**A table of distance to the site's neighbours, change in volume per atom and maximum gap near the Fermi level for point defects in crystals that contain indium**

Calculated values of distance to the site's neighbours, change in volume per atom and maximum gap near the Fermi level for 9 point defects in crystals that contain indium are collected in the table. All calculations used PBE+D3(BJ) and were run in VASP.

```
crystal	crystal structure	defect	mean distance to neighbours (Å)	change in volume (%)	max. gap near the Fermi level (eV)
InS	R3m	Sb-doped, cell of 28 atoms	2.77	2.171	0.260
Al3InO6	R3	Ge-doped, cell of 40 atoms	1.95	1.812	3.195
GaIn3S4	P3m1	Pb-doped, cell of 32 atoms	2.76	1.410	0.241
LiInO2	P4/nmm	12.5% Mg, +1.5% biaxial strain in the (001) plane	1.93	1.167	1.232
InAlN2	P3m1	C-doped, cell of 48 atoms	2.22	0.501	0.732
GaInSe2	P-6m2	Al-doped, cell of 32 atoms	2.47	0.105	0.482
In2SeS	R3m	Cl-doped, cell of 28 atoms	2.71	-0.578	0.505
GaInS2	P-6m2	25% Cd	2.55	-1.049	0.619
Ga3InTe4	P3m1	S-doped, cell of 32 atoms	2.55	-1.565	0.262
```

The maximum gap near the Fermi level ranges from 0.241 eV for Pb-doped GaIn3S4 to 3.195 eV for Ge-doped Al3InO6. Crystals with a larger distance to the site's neighbours tend to have a smaller maximum gap near the Fermi level. Cl-doped In2SeS is an exception: its distance to the site's neighbours is larger than that of S-doped Ga3InTe4 (2.71 Å against 2.55 Å), yet its maximum gap near the Fermi level is larger (0.505 eV against 0.262 eV). Ge-doped Al3InO6 and LiInO2 with 12.5% Mg are almost alike in distance to the site's neighbours, at 1.95 Å and 1.93 Å, while their values of maximum gap near the Fermi level, 3.195 eV and 1.232 eV, are well apart.